For 8 crystals of two elements I computed the volume per atom and density using WC as implemented in Quantum ESPRESSO 7.5. The values are collected below. The mean atomic mass is not a result of the calculations. It follows directly from the formula.

| crystal | structure | mean atomic mass (u) | volume per atom (Å³) | density (g/cm³) |
|---|---|---|---|---|
| BeS | zinc blende | 20.54 | 14.3 | 2.39 |
| GaN | zinc blende | 41.87 | 11.4 | 6.08 |
| GaP | zinc blende | 50.35 | 20.2 | 4.13 |
| MgSe | rock salt | 51.64 | 20.2 | 4.24 |
| KBr | rock salt | 59.50 | 35.9 | 2.75 |
| RbCl | rock salt | 60.46 | 35.1 | 2.86 |
| RbBr | rock salt | 82.69 | 40.2 | 3.41 |
| KI | rock salt | 83.00 | 44.1 | 3.13 |

As a rule, a larger volume per atom goes with a higher mean atomic mass in this table. An exception I find is BeS, whose volume per atom (14.3 Å³) is larger than that of GaN (11.4 Å³) while its mean atomic mass (20.54 u) is lower than that of GaN (41.87 u).

The 5 crystals that have the rock-salt structure have a mean volume per atom of 35.1 Å³, the others one of 15.3 Å³. The volume per atom ranges from 11.4 Å³ for GaN to 44.1 Å³ for KI.